### Formation energy and net spin moment per atom for a set of crystals of space group I4/mcm

The following 12 crystals of space group I4/mcm were calculated with PBE in Quantum ESPRESSO, and the table gives their formation energy and net spin moment per atom. Mean atomic masses in the table are derived from the formulae, not from the calculations.

| crystal | mean atomic mass (u) | formation energy (eV/atom) | net moment per atom (μB) |
|---|---|---|---|
| CuRh2 | 90 | 0.28 | 0.59 |
| CdCuF4 | 42 | -1.84 | 0.17 |
| CaMnO3 | 29 | -2.29 | 0.00 |
| Ni2Ir | 103 | 0.37 | 0.33 |
| BaCu2B2O6 | 35 | -1.89 | 0.18 |
| Co2Ir | 103 | 0.39 | 1.29 |
| Ba3VO5 | 60 | -2.66 | 0.11 |
| CaRuO3 | 38 | -1.76 | 0.40 |
| Co2Cu | 60 | 0.40 | 1.18 |
| CaMnSe3 | 66 | -0.91 | 0.00 |
| SrRuO3 | 47 | -1.77 | 0.39 |
| ZnCuF4 | 34 | -1.81 | 0.17 |

A higher formation energy mostly goes with a larger net spin moment per atom in this set. A counterexample is CaMnSe3 against BaCu2B2O6: its formation energy is higher (-0.91 eV/atom against -1.89 eV/atom), but its net spin moment per atom of 0.00 μB is smaller than the 0.18 μB of BaCu2B2O6.